Calculated volume per atom and band gap of crystals of space group P1

The following table gives calculated values of the volume per atom and band gap for 6 crystals of space group P1. All calculations were carried out with PBE in VASP.

\begin{tabular}{lrr}
\hline
crystal & volume per atom (Å³) & band gap (eV) \\
\hline
Si15C7 & 14.40 & 0.00 \\
Be3S5 & 16.71 & 1.18 \\
CdP & 19.87 & 0.00 \\
Cd2HgSe3 & 30.21 & 0.67 \\
BaS & 41.02 & 2.51 \\
Rb & 101.65 & 0.00 \\
\hline
\end{tabular}

Across these crystals, the band gap did not follow the volume per atom in any recognisable way.